Calculated substitution energy and maximum gap near the Fermi level for point defects in crystals that contain aluminium

Here are 12 point defects in crystals that contain aluminium with their substitution energy and maximum gap near the Fermi level. These values come from PBE calculations run in VASP.

| crystal | crystal structure | defect | substitution energy (eV) | max. gap near the Fermi level (eV) |
|---|---|---|---|---|
| LaYAl2O6 | Imm2 | Pb-doped, cell of 40 atoms | 8.865 | 1.92 |
| TaAlO4 | I4_1md | Sn-doped, cell of 36 atoms | 5.127 | 2.38 |
| AlBN2 | P3m1 | Ge-doped, cell of 36 atoms | 5.117 | 3.26 |
| AlN | zinc blende | Se-doped, cell of 54 atoms | 4.974 | 2.90 |
| Al3InN4 | P-43m | Cd-doped, cell of 32 atoms | 2.403 | 2.10 |
| Al2AsP | P-4m2 | Ge-doped, cell of 32 atoms | 1.888 | 0.96 |
| AlInP2 | R3m | Pb-doped, cell of 28 atoms | 1.628 | 0.70 |
| Al3As2P | I-4m2 | Be-doped, cell of 30 atoms | 1.396 | 1.42 |
| Al2TeSe | – | Hg-doped, sheet, cell of 36 atoms | 1.031 | 1.35 |
| Al3SbAs2 | Imm2 | Be-doped, cell of 30 atoms | 1.018 | 0.95 |
| AlGa2As3 | I-4m2 | Mg-doped, cell of 30 atoms | 0.736 | 0.53 |
| Al2GaInN4 | R3m | Sc-doped, cell of 32 atoms | −3.785 | 1.57 |

- Looking down the columns, crystals with a larger maximum gap near the Fermi level usually also show a higher substitution energy.
- Sc-doped Al2GaInN4 and Pb-doped AlInP2 go against the trend. The maximum gap near the Fermi level is larger for Sc-doped Al2GaInN4 (1.57 eV versus 0.70 eV), but the substitution energy of Sc-doped Al2GaInN4 (−3.785 eV) is lower than that of Pb-doped AlInP2 (1.628 eV).
- We see the same kind of exception with Se-doped AlN and Pb-doped LaYAl2O6. Although the maximum gap near the Fermi level of Se-doped AlN is larger (2.90 eV against 1.92 eV), its substitution energy is lower: 4.974 eV for Se-doped AlN versus 8.865 eV for Pb-doped LaYAl2O6.

All defects here are neutral. Their energies refer to atoms exchanged with the pure elements.